Summary of volume per atom and Poisson's ratio in crystals of four elements

The table lists volume per atom and Poisson's ratio for 13 crystals of four elements, calculated with rigid-ion Morse in LAMMPS.

```
crystal	volume per atom (Å³)	Poisson's ratio
BaSr2Ti3O9 (Cmmm)	12.323	0.266
Si6GeSnO16 (C2)	14.830	-0.274
Ti2Mn3NiO8 (R-3m)	11.446	0.293
Li2ZrSiO5 (P4/nmm)	10.898	0.270
SiGeSn2O8 (P2_1)	10.351	0.272
Ba4SrZr5O15 (Cmmm)	14.697	0.260
BaSr2Zr3O9 (Cmmm)	14.512	0.264
ZrSi2GeO8 (C2/m)	9.640	0.301
Ba3Ti2SnO9 (Cmmm)	13.220	0.264
Sr2SiGeO6 (Fm-3m)	10.828	0.305
Li2CoGeO4 (P2/m)	8.950	0.281
Sr3ZrTi2O9 (P4/mmm)	12.938	0.254
SiGeSn2O8 (C2/m)	10.393	0.282
```

Where the Poisson's ratio is higher, the volume per atom is usually smaller. An exception: Sr2SiGeO6 has the higher Poisson's ratio (0.305 against 0.281 for Li2CoGeO4) but a larger volume per atom (10.828 Å³ against 8.950 Å³). Sr2SiGeO6 shows the highest Poisson's ratio here (0.305), while Si6GeSnO16 shows the lowest (-0.274). The 4 crystals that contain tin have a mean Poisson's ratio of 0.136, the others one of 0.277.